I calculated mean nearest-neighbour distance and band gap for 13 crystals of space group P6_3/mmc that contain sulfur with LDA, using VASP. The results are collected in the table below. I did not calculate the mean atomic mass. It is taken from the formula of each crystal.

| crystal | mean atomic mass (u) | mean nearest-neighbour distance (Å) | band gap (eV) |
|---|---|---|---|
| BaS | 84.7 | 3.04 | 2.3 |
| Zr2S | 71.5 | 2.60 | 0.0 |
| Hf2S | 129.7 | 2.58 | 0.0 |
| ScInS3 | 51.2 | 2.50 | 0.8 |
| NbS2 | 52.3 | 2.46 | 0.0 |
| TaS2 | 81.7 | 2.45 | 0.0 |
| Ti3AgS3 | 49.7 | 2.42 | 0.0 |
| AlInS3 | 47.6 | 2.40 | 1.2 |
| WS2 | 82.7 | 2.39 | 0.9 |
| MoS2 | 53.4 | 2.38 | 0.7 |
| SiS2 | 30.7 | 2.35 | 0.0 |
| GaS | 50.9 | 2.31 | 1.4 |
| Ti2CS | 35.0 | 2.21 | 0.0 |

The mean nearest-neighbour distance and the mean atomic mass tend to rise together: a larger mean nearest-neighbour distance usually comes with a higher mean atomic mass. ScInS3 and WS2 are an exception. ScInS3 has the larger mean nearest-neighbour distance (2.50 Å against 2.39 Å). Yet its mean atomic mass is lower, at 51.2 u against 82.7 u. Another exception concerns Ti3AgS3 and MoS2: Ti3AgS3 has the larger mean nearest-neighbour distance (2.42 Å against 2.38 Å), yet its mean atomic mass is lower than that of MoS2 (49.7 u against 53.4 u). Although the mean nearest-neighbour distance of Zr2S (2.60 Å) is close to that of Hf2S (2.58 Å), their mean atomic masses differ clearly, at 71.5 u and 129.7 u. I find the largest mean nearest-neighbour distance for BaS (3.04 Å) and the smallest for Ti2CS (2.21 Å).